**Poisson's ratio and mean nearest-neighbour distance of crystals of two elements**

For 14 crystals of two elements, I calculated Poisson's ratio and mean nearest-neighbour distance with EAM in LAMMPS, and the table collects them.

```json
[
  {"crystal": "AlAg", "structure": "P4/mmm", "Poisson's ratio": 0.357, "mean nearest-neighbour distance (Å)": 2.859},
  {"crystal": "AuPt", "structure": "CsCl type", "Poisson's ratio": 0.431, "mean nearest-neighbour distance (Å)": 2.809},
  {"crystal": "Ag3Pt", "structure": "Pmmm", "Poisson's ratio": 0.358, "mean nearest-neighbour distance (Å)": 2.792},
  {"crystal": "Ta3Mo2", "structure": "R-3m", "Poisson's ratio": 0.321, "mean nearest-neighbour distance (Å)": 2.760},
  {"crystal": "AgPt", "structure": "R-3m", "Poisson's ratio": 0.368, "mean nearest-neighbour distance (Å)": 2.745},
  {"crystal": "TiMo3", "structure": "P4/mmm", "Poisson's ratio": 0.295, "mean nearest-neighbour distance (Å)": 2.740},
  {"crystal": "WMo", "structure": "P4/nmm", "Poisson's ratio": 0.295, "mean nearest-neighbour distance (Å)": 2.737},
  {"crystal": "WMo6", "structure": "Fmmm", "Poisson's ratio": 0.295, "mean nearest-neighbour distance (Å)": 2.729},
  {"crystal": "TiMo7", "structure": "P2/m", "Poisson's ratio": 0.295, "mean nearest-neighbour distance (Å)": 2.716},
  {"crystal": "NiPd", "structure": "Imma", "Poisson's ratio": 0.356, "mean nearest-neighbour distance (Å)": 2.635},
  {"crystal": "CuPt", "structure": "P4/mmm", "Poisson's ratio": 0.377, "mean nearest-neighbour distance (Å)": 2.616},
  {"crystal": "Ni2Pd", "structure": "P-6m2", "Poisson's ratio": 0.338, "mean nearest-neighbour distance (Å)": 2.553},
  {"crystal": "Co3Pt2", "structure": "P-3m1", "Poisson's ratio": 0.369, "mean nearest-neighbour distance (Å)": 2.533},
  {"crystal": "Fe5Co2", "structure": "Fmmm", "Poisson's ratio": 0.321, "mean nearest-neighbour distance (Å)": 2.458}
]
```

Comparing Poisson's ratio with mean nearest-neighbour distance across the table, I don't see a clear pattern.